**Crystals of three elements compared by maximum zone-centre phonon frequency without LO shift, Young's modulus, minimum optical phonon frequency and elastic constant C12**

Calculations with MACE-MPA-0 in MACE gave the maximum zone-centre phonon frequency without LO shift, Young's modulus, minimum optical phonon frequency and elastic constant C12 of the 9 crystals of three elements in this table.

| crystal | max. phonon at Γ, no LO shift (cm⁻¹) | Young's modulus (GPa) | min. optical phonon at Γ (cm⁻¹) | C12 (GPa) |
|---|---|---|---|---|
| InAuS2 (P3m1) | 271.4 | 12.06 | 16.4 | 53.55 |
| Li8IrO6 (P6_3cm) | 699.4 | 77.81 | -54.0 | 48.04 |
| Si3Sn2C3 (P3m1) | 840.9 | 92.78 | 49.7 | 66.74 |
| MgSnN2 (P-6m2) | 441.3 | 143.15 | 181.1 | 113.46 |
| Mn3Cd2O5 (I4/mmm) | 432.5 | 143.21 | 68.9 | 107.02 |
| ThCo2As2 (P4/nmm) | 253.5 | 161.77 | 70.7 | 91.31 |
| LaB5P (P4mm) | 1156.3 | 181.27 | 154.3 | 87.45 |
| Ta6As5P (P-62m) | 292.3 | 301.07 | 88.0 | 147.93 |
| TiRu2W (P4/mmm) | 270.8 | 320.36 | 98.9 | 145.70 |

The highest elastic constant C12 belongs to Ta6As5P, at 147.93 GPa, and the lowest elastic constant C12 to Li8IrO6, at 48.04 GPa. As a tendency, the Young's modulus is higher where the elastic constant C12 is higher. The tendency does not hold for MgSnN2 against LaB5P. With an elastic constant C12 of 113.46 GPa against 87.45 GPa, MgSnN2 still has a Young's modulus of 143.15 GPa, which is lower than the 181.27 GPa of LaB5P. Where a frequency in the table is negative, it is imaginary, so the structure cannot be stable in this form.